For 12 crystals that contain arsenic, the density and mean nearest-neighbour distance were calculated with rev-vdW-DF2 using VASP 6.6.1, and the results are collected below. The mean atomic mass is not a calculated result but follows from the chemical formula.

```
crystal     structure  density (g/cm³)  mean nearest-neighbour distance (Å)  mean atomic mass (u)
Bi4As2Se3       P-3m1            8.011                                2.919                   136
AlSb2AsTe5       P3m1            6.141                                2.970                   109
Ge2BiAsSe5       P3m1            6.133                                2.715                    92
Sn2As2Te4S      P-3m1            6.084                                2.916                   103
Si2SbAsTe5       P3m1            5.922                                2.910                    99
GaAsTeSe2          Cm            5.871                                2.657                    86
Sn2AsBr          Amm2            5.866                                2.846                    98
As3P             R-3m            5.087                                2.425                    64
InB2As3          Fmm2            4.714                                2.060                    60
Ga2AsBr           R3m            4.322                                2.563                    74
As2PCl           P3m1            4.245                                2.544                    54
AlInAsCl          R3m            3.614                                2.607                    63
```

InB2As3 sits at the bottom of the mean nearest-neighbour distance range with 2.060 Å, and AlSb2AsTe5 at the top with 2.970 Å. In most cases, the higher the mean atomic mass, the larger the mean nearest-neighbour distance. Compared with AlSb2AsTe5, Bi4As2Se3 has a higher mean atomic mass (136 u versus 109 u) and yet a smaller mean nearest-neighbour distance (2.919 Å versus 2.970 Å).

These results do not establish that every crystal listed can be made. Some exist only as computed structures.